**Nitrogen vacancies: calculated maximum atomic spin moment and gap between filled and empty levels**

For 10 nitrogen vacancies, we calculated the maximum atomic spin moment and gap between filled and empty levels using PBEsol as implemented in Quantum ESPRESSO, and the results are collected here.

```
crystal     crystal structure                                                                defect  max. spin moment of an atom (μB)  gap between filled and empty levels (eV)
Si3N4                  P6_3/m                             N vacancy (site 2 of 2), cell of 27 atoms                               0.0                                      0.00
SiGeN2O                    Cm                   N vacancy (next to 1 Ge and 2 Si), cell of 29 atoms                               0.1                                      0.56
GaAl3N4                    Pm                             N vacancy (site 1 of 4), cell of 31 atoms                               0.1                                      0.16
Ga2B3N5                    Cm                             N vacancy (site 2 of 5), cell of 29 atoms                               0.1                                      0.00
Si3Ge3N8                   R3                   N vacancy (next to 1 Ge and 2 Si), cell of 27 atoms                               0.1                                      0.20
Si3Ge2SnN8                 Pm                             N vacancy (site 1 of 8), cell of 27 atoms                               0.1                                      0.00
Si5GeN8                    Pm                             N vacancy (site 2 of 8), cell of 27 atoms                               0.1                                      0.51
AgCNO                     R3m                                           N vacancy, cell of 31 atoms                               0.1                                      0.00
BN                     Cmc2_1  N vacancy, +1% biaxial strain in the (11-20) plane, cell of 31 atoms                               0.2                                      0.25
V3Ga3N8                    Pm                             N vacancy (site 5 of 8), cell of 27 atoms                               0.3                                      0.00
```

The 4 crystals that contain germanium have a mean gap between filled and empty levels of 0.32 eV, compared with 0.07 eV for the rest. We find no clear connection between the gap between filled and empty levels and the maximum atomic spin moment in this set.